Below, 7 crystals of the Cu3Au type are compared by their mean nearest-neighbour distance, Fermi velocity, density of states near the Fermi level and formation energy, each calculated with PBEsol as implemented in GPAW.

```json
[
  {"crystal": "AlIr3", "mean nearest-neighbour distance (Å)": 2.702, "mean Fermi velocity (×10⁵ m/s)": 3.4, "DOS within 0.2 eV of the Fermi level (states/eV per atom)": 1.019, "formation energy (eV/atom)": -0.308},
  {"crystal": "V3Cu", "mean nearest-neighbour distance (Å)": 2.621, "mean Fermi velocity (×10⁵ m/s)": 2.4, "DOS within 0.2 eV of the Fermi level (states/eV per atom)": 1.594, "formation energy (eV/atom)": 0.137},
  {"crystal": "V3Ag", "mean nearest-neighbour distance (Å)": 2.707, "mean Fermi velocity (×10⁵ m/s)": 2.4, "DOS within 0.2 eV of the Fermi level (states/eV per atom)": 1.652, "formation energy (eV/atom)": 0.328},
  {"crystal": "Ru3Ge", "mean nearest-neighbour distance (Å)": 2.680, "mean Fermi velocity (×10⁵ m/s)": 2.5, "DOS within 0.2 eV of the Fermi level (states/eV per atom)": 1.736, "formation energy (eV/atom)": 0.214},
  {"crystal": "Pt3Sn", "mean nearest-neighbour distance (Å)": 2.833, "mean Fermi velocity (×10⁵ m/s)": 3.1, "DOS within 0.2 eV of the Fermi level (states/eV per atom)": 0.293, "formation energy (eV/atom)": -0.411},
  {"crystal": "LuMg3", "mean nearest-neighbour distance (Å)": 3.225, "mean Fermi velocity (×10⁵ m/s)": 5.3, "DOS within 0.2 eV of the Fermi level (states/eV per atom)": 0.785, "formation energy (eV/atom)": -0.009},
  {"crystal": "AgAu3", "mean nearest-neighbour distance (Å)": 2.891, "mean Fermi velocity (×10⁵ m/s)": 10.1, "DOS within 0.2 eV of the Fermi level (states/eV per atom)": 0.266, "formation energy (eV/atom)": -0.051}
]
```

Of all entries, LuMg3 shows the largest mean nearest-neighbour distance, 3.225 Å, and V3Cu the smallest, 2.621 Å. Broadly, crystals with a higher Fermi velocity also tend to have a larger mean nearest-neighbour distance. Ru3Ge does not fit this tendency: its Fermi velocity is higher than that of V3Ag (2.5 ×10⁵ m/s against 2.4 ×10⁵ m/s), yet its mean nearest-neighbour distance is smaller (2.680 Å against 2.707 Å).